# Calculated formation energy and density of states near the Fermi level of crystals of space group Pm

For 13 crystals of space group Pm I have computed the formation energy and density of states near the Fermi level with PBE, using GPAW. The results are collected in the table below. Note that only the mean atomic mass is not calculated here: it is determined by the formula.

| crystal | formation energy (eV/atom) | DOS within 0.2 eV of the Fermi level (states/eV per atom) | mean atomic mass (u) |
|---|---|---|---|
| ZrHfIrP | -1.07 | 0.651 | 123.2 |
| TiNbTe2Se2 | -0.77 | 0.565 | 92.3 |
| Zr3MoSi4 | -0.73 | 0.570 | 60.2 |
| Ti3TaSi4 | -0.69 | 0.483 | 54.6 |
| Zr2TiNiSi4 | -0.62 | 0.501 | 50.2 |
| CoNiIr2Si4 | -0.58 | 0.304 | 76.8 |
| HfTi2WSi4 | -0.56 | 0.544 | 71.3 |
| HfTa3Si3Ge | -0.41 | 0.541 | 109.8 |
| HfCo2NiSi4 | -0.35 | 0.473 | 58.4 |
| Ni2PdSi4Ge | -0.17 | 0.366 | 51.1 |
| Mg4AuBi2Sb3 | -0.11 | 0.087 | 107.7 |
| Mn3Ni3Sn2 | -0.07 | 0.723 | 72.3 |
| ScNbVMo | 0.15 | 1.284 | 71.2 |

I have looked for a pattern linking mean atomic mass and density of states near the Fermi level in these data and found none that is clear.